**Computed surface energy, density of states near the Fermi level and net spin moment per atom, films with (101) faces**

Given: the surface energy, density of states near the Fermi level and net spin moment per atom of 13 films with (101) faces, as calculated with PBE in VASP.

| crystal | crystal structure | film | surface energy (J/m²) | DOS within 0.2 eV of the Fermi level (states/eV per atom) | net moment per atom (μB) |
|---|---|---|---|---|---|
| GdFe2Sb2(101) | I4/mmm | 7.5 Å | 0.52 | 0.77 | 2.41 |
| BaCr2As2(101) | I4/mmm | 7.8 Å | 0.85 | 0.62 | 1.20 |
| CoPt(101) | P4/mmm | 6.5 Å | 1.68 | 1.13 | 1.19 |
| LaMn2Ge2(101) | I4/mmm | 7.6 Å | 1.30 | 0.74 | 1.05 |
| BaMn2As2(101) | I4/mmm | 11.2 Å | 0.81 | 0.63 | 0.99 |
| CsMn2P2(101) | I4/mmm | 7.4 Å | 0.74 | 0.45 | 0.98 |
| LaMn2Si2(101) | I4/mmm | 7.5 Å | 1.58 | 0.83 | 0.92 |
| Ni2Pd(101) | I4/mmm | 7.7 Å | 1.84 | 1.69 | 0.59 |
| NiPt(101) | P4/mmm | 17.4 Å | 1.66 | 1.52 | 0.55 |
| BaCo2As2(101) | I4/mmm | 3.8 Å | 0.85 | 0.78 | 0.40 |
| Ga2NiSe4(101) | I-42m | 14.8 Å | 0.37 | 0.48 | 0.28 |
| CaCo2As2(101) | I4/mmm | 11.2 Å | 1.00 | 0.71 | 0.08 |
| SrCo2As2(101) | I4/mmm | 7.5 Å | 0.85 | 0.57 | 0.00 |

Where the density of states near the Fermi level is higher, the surface energy tends to be higher as well. GdFe2Sb2(101) and BaCr2As2(101) go against it. Although the density of states near the Fermi level of GdFe2Sb2(101) (0.77 states/eV per atom) is higher than that of BaCr2As2(101) (0.62 states/eV per atom), its surface energy (0.52 J/m²) is lower than the 0.85 J/m² of BaCr2As2(101).

The density of states near the Fermi level ranges from 0.45 states/eV per atom for CsMn2P2(101) to 1.69 states/eV per atom for Ni2Pd(101). The mean density of states near the Fermi level is 1.23 states/eV per atom among the 3 crystals that contain nickel and 0.72 states/eV per atom among the rest.